For 16 crystals of space group C2/m, we calculated the band gaps with mBJ, running VASP. Here is what came out. Before these calculations, we relaxed all structures with PBE. The mean atomic mass in the table follows from the formula alone, so no calculation was needed for it.

| crystal | band gap (eV) | mean atomic mass (u) |
|---|---|---|
| ZrHf2SnS8 | 0.690 | 68.6 |
| InCu7O4 | 0.775 | 52.0 |
| AlIn2Cu3O6 | 0.857 | 45.3 |
| Bi4PIO4 | 1.011 | 105.8 |
| Sr2NbInN4 | 1.032 | 54.9 |
| Cs2Ni2PdSe4 | 1.202 | 89.5 |
| AlGa2Cu3O6 | 1.444 | 37.8 |
| HgSiO3 | 1.580 | 55.3 |
| AlGaCu2O4 | 1.589 | 36.0 |
| CuCrO2 | 1.960 | 36.9 |
| ScGaN2 | 2.450 | 35.7 |
| HfTi2SiO8 | 2.836 | 35.9 |
| KPS3 | 2.880 | 33.3 |
| LiCrO2 | 3.270 | 22.7 |
| ZnSiO3 | 4.404 | 28.3 |
| Zn2P2O7 | 5.912 | 27.7 |

Zn2P2O7 comes out on top for band gap with 5.912 eV, while ZrHf2SnS8 sits at the bottom with 0.690 eV. As a rough rule here, the higher the mean atomic mass, the smaller the band gap. Cs2Ni2PdSe4 and InCu7O4 go against this. The mean atomic mass of Cs2Ni2PdSe4 is higher (89.5 u versus 52.0 u), but its band gap, 1.202 eV, is larger than the 0.775 eV of InCu7O4. Splitting the table, we find a mean band gap of 0.888 eV for the 3 crystals that contain indium and 2.402 eV for the others.